The numbers below are calculated, not measured. They give bulk modulus and formation energy for 10 crystals that contain arsenic, from PBE runs in the unnamed plane-wave code.

```json
[
  {"crystal": "In5Sb4As", "structure": "Imm2", "bulk modulus (GPa)": 38.50, "formation energy (eV/atom)": -0.135},
  {"crystal": "AlGa2InSb2As2", "structure": "Cm", "bulk modulus (GPa)": 49.57, "formation energy (eV/atom)": -0.223},
  {"crystal": "Ga3SbAs2", "structure": "Pm", "bulk modulus (GPa)": 53.92, "formation energy (eV/atom)": -0.263},
  {"crystal": "AlGa2In3As3P3", "structure": "P31c", "bulk modulus (GPa)": 56.36, "formation energy (eV/atom)": -0.278},
  {"crystal": "Ga3InAs4", "structure": "P3m1", "bulk modulus (GPa)": 56.21, "formation energy (eV/atom)": -0.286},
  {"crystal": "Al2Ga2As3P", "structure": "Fmm2", "bulk modulus (GPa)": 67.83, "formation energy (eV/atom)": -0.443},
  {"crystal": "Al6AsP5", "structure": "P31m", "bulk modulus (GPa)": 79.93, "formation energy (eV/atom)": -0.607},
  {"crystal": "Al2GaAsN2", "structure": "Imm2", "bulk modulus (GPa)": 124.48, "formation energy (eV/atom)": -0.642},
  {"crystal": "LaPd2As2", "structure": "P4/mmm", "bulk modulus (GPa)": 93.38, "formation energy (eV/atom)": -0.866},
  {"crystal": "Sc2AsPO8", "structure": "I-4m2", "bulk modulus (GPa)": 142.29, "formation energy (eV/atom)": -2.544}
]
```

Sc2AsPO8 has the highest bulk modulus, at 142.29 GPa. In5Sb4As has the lowest, at 38.50 GPa. There is a rough inverse trend. A higher bulk modulus mostly comes with a lower formation energy.

Compare AlGa2In3As3P3 with Ga3InAs4. AlGa2In3As3P3 has a higher bulk modulus (56.36 GPa against 56.21 GPa). Its formation energy, though, is higher: -0.278 eV/atom against -0.286 eV/atom. Group the crystals by whether they contain indium. The 4 that do have a mean bulk modulus of 50.16 GPa. The others come to 93.64 GPa.